# Crystals that contain caesium, calculated band gap, formation energy, volume per atom and electronic permittivity

Below are band gap, formation energy, volume per atom and electronic permittivity of 11 crystals that contain caesium. All values come from PBEsol calculations in VASP.

| crystal | band gap (eV) | formation energy (eV/atom) | volume per atom (Å³) | electronic relative permittivity |
|---|---|---|---|---|
| CsRbMgSe2 (P-4m2) | 1.294 | -0.82 | 34.5 | 4.675 |
| Cs6Cu2SO (P-3m1) | 1.704 | -0.37 | 45.6 | 4.433 |
| CsKS (P4/nmm) | 2.353 | -1.07 | 34.7 | 3.754 |
| CsKTe (half-Heusler) | 1.899 | -0.99 | 51.3 | 3.613 |
| Cs2SnBr5Cl (I4mm) | 1.347 | -1.44 | 34.5 | 3.512 |
| CsAgCl2 (P4/nmm) | 2.170 | -1.26 | 30.0 | 3.352 |
| Cs4ICl3 (Im-3m) | 4.448 | -1.88 | 37.5 | 3.079 |
| Cs4HF3 (Pm-3m) | 2.633 | -2.05 | 27.0 | 2.681 |
| Cs2NiF6 (Fm-3m) | 1.645 | -2.25 | 19.1 | 2.389 |
| CsHClF (Ima2) | 5.195 | -1.86 | 24.0 | 2.373 |
| CsKSnF6 (P3m1) | 5.378 | -2.76 | 17.5 | 2.224 |

Crystals with a larger band gap mostly have a lower electronic permittivity. One exception is CsKS compared with Cs2NiF6: its band gap is larger (2.353 eV against 1.645 eV), but its electronic permittivity is higher (3.754 against 2.389). Cs6Cu2SO is a further exception: its band gap is larger than that of Cs2SnBr5Cl (1.704 eV against 1.347 eV), yet its electronic permittivity is higher (4.433 against 3.512). Of the crystals listed, CsKSnF6 has the largest band gap (5.378 eV) and CsRbMgSe2 the smallest band gap (1.294 eV).